**A comparison of densities of states near the Fermi level in crystals that contain strontium**

Calculations with PBEsol in SIESTA provided the densities of states near the Fermi level of 11 crystals that contain strontium, which are presented in the following table. The crystal structures used in these calculations had previously been relaxed with PBE. Unlike the other columns, the mean atomic mass is not a result of the calculations but is obtained from the formula of each crystal.

| crystal | structure | DOS within 0.2 eV of the Fermi level (states/eV per atom) | mean atomic mass (u) |
|---|---|---|---|
| Sr2ZrRuO6 | I4/m | 0.271 | 46.35 |
| Sr2RuSnO6 | C2/m | 0.487 | 49.10 |
| BaSrPd4Bi4 | C2/m | 0.518 | 148.66 |
| Sr2HfNbO6 | P4/mmm | 0.220 | 54.26 |
| Sr2RuSnO6 | I4/m | 0.447 | 49.10 |
| Sr2TiRuO6 | I4/m | 0.304 | 42.02 |
| BaSrNb2O6 | Fm-3m | 0.243 | 50.68 |
| Sr2NbBiS6 | P4/mmm | 0.150 | 66.95 |
| Sr2HfRuO6 | I4/m | 0.280 | 55.08 |
| Sr2TaSbO6 | P4/mmm | 0.109 | 57.39 |
| BaSrPd4P4 | C2/m | 0.393 | 77.45 |

No consistent tendency in the density of states near the Fermi level can be read from the mean atomic mass for this set of crystals. Taking separately the 3 crystals that contain niobium, one finds a mean density of states near the Fermi level of 0.204 states/eV per atom for them and of 0.351 states/eV per atom for the rest. It should be kept in mind that such calculations do not show whether every one of these crystals can be synthesised. Some are known only on paper.